Calculated effective electron mass and band gap for crystals of three elements

Calculated data: effective electron mass and band gap of 9 crystals of three elements. Method: WC. Program: SIESTA. Geometries were not relaxed here. They were taken from a relaxation with PBEsol. The mean atomic mass is not a calculated result. It follows from the formula.

```
crystal                    electron mass (mₑ)  mean atomic mass (u)  band gap (eV)
Ba2CaF6 (P-3m1)                          0.49                 47.64           6.57
SnCO4 (P2)                               0.41                 32.45           1.71
AlBN2 (P-4m2)                            0.41                 16.45           2.49
Sn2Bi2O7 (Fd-3m)                         0.39                 69.76           2.69
Mg2SiO4 (spinel)                         0.38                 20.10           4.85
GaAlN2 (R-3m)                            0.33                 31.18           2.25
BaSnO3 (cubic perovskite)                0.14                 60.81           0.54
AlInS3 (R32)                             0.13                 47.60           1.52
Zn4CdSe5 (R3m)                           0.09                 76.88           0.95
```

Effective electron mass and band gap tend to rise together. Where the effective electron mass is larger, the band gap is mostly larger. An example that breaks the trend is SnCO4, whose effective electron mass of 0.41 mₑ is larger than the 0.38 mₑ of Mg2SiO4, but whose band gap of 1.71 eV is smaller than the 4.85 eV of Mg2SiO4.